# A table of Fermi velocity and density of states near the Fermi level for crystals of three elements

For 10 crystals of three elements we calculated the Fermi velocity and density of states near the Fermi level with r2SCAN+D3(BJ), using GPAW, and the results are collected in the table below. All structures were relaxed with r2SCAN before these calculations. The mean atomic mass listed in the table is taken from the formula rather than from the calculations.

```
crystal	structure	mean atomic mass (u)	mean Fermi velocity (×10⁵ m/s)	DOS within 0.2 eV of the Fermi level (states/eV per atom)
AlBAs2	P-3m1	47	9.36	0.33
GaAlAs2	P-3m1	62	6.96	0.32
HgCdTe2	P4/mmm	142	6.19	0.44
AlInAs2	P-3m1	73	6.15	0.32
HgCdSe2	P4/mmm	118	5.24	0.30
ZnCuTe2	P3m1	96	4.74	0.48
CdHgS2	P4/mmm	94	4.59	0.22
NaHgF2	R-3m	65	4.49	0.20
ZnCuS2	P3m1	48	3.96	0.47
ZnCuO2	P3m1	40	2.24	0.66
```

The Fermi velocity is highest for AlBAs2 (9.36 ×10⁵ m/s) and lowest for ZnCuO2 (2.24 ×10⁵ m/s). We see no clear connection between the mean atomic mass and the Fermi velocity among these crystals.